**Calculated shear modulus, basal-plane phonon-limited hole mobility at 300 K, elastic constant C11 and bulk modulus of crystals of three elements**

Calculations were carried out with VASP 6.6.1 at the r2SCAN level for 9 crystals of three elements. The shear modulus, basal-plane phonon-limited hole mobility at 300 K, elastic constant C11 and bulk modulus obtained are listed below. Mobilities combine HSE06 bands (VASP) with GGA electron–phonon couplings (Quantum ESPRESSO).

| crystal | shear modulus (GPa) | basal-plane phonon-limited hole mobility at 300 K (cm²/(V s)) | C11 (GPa) | bulk modulus (GPa) |
|---|---|---|---|---|
| SrMg2P2 (P-3m1) | 45.2 | 53 | 119.5 | 58.8 |
| AlIn2P3 (P3m1) | 39.2 | 238 | 133.9 | 74.2 |
| PbTiO3 (P4mm) | 42.0 | 77 | 238.1 | 70.4 |
| In3AsP2 (I-4m2) | 32.6 | 224 | 115.2 | 64.6 |
| AlGa2Sb3 (I-4m2) | 33.8 | 766 | 105.3 | 54.8 |
| Al3As2P (I-4m2) | 47.4 | 192 | 154.0 | 81.2 |
| Al2GaP3 (I-4m2) | 52.0 | 140 | 171.2 | 90.0 |
| Al2GaSb3 (I-4m2) | 33.2 | 597 | 105.6 | 55.2 |
| Al2GaAs3 (I-4m2) | 46.2 | 245 | 145.2 | 75.2 |

The highest basal-plane phonon-limited hole mobility at 300 K in the table is found for AlGa2Sb3 (766 cm²/(V s)), and the lowest for SrMg2P2 (53 cm²/(V s)). Where the elastic constant C11 is higher, the basal-plane phonon-limited hole mobility at 300 K is mostly lower.

Not every pair fits. For Al3As2P the elastic constant C11 is 154.0 GPa and the basal-plane phonon-limited hole mobility at 300 K is 192 cm²/(V s). For SrMg2P2 they are 119.5 GPa and 53 cm²/(V s). The basal-plane phonon-limited hole mobility at 300 K of Al3As2P is higher, although its elastic constant C11 is higher. A further exception is observed for Al2GaAs3 and In3AsP2: the elastic constant C11 of Al2GaAs3 is higher (145.2 GPa against 115.2 GPa), but its basal-plane phonon-limited hole mobility at 300 K is higher than that of In3AsP2 (245 cm²/(V s) against 224 cm²/(V s)).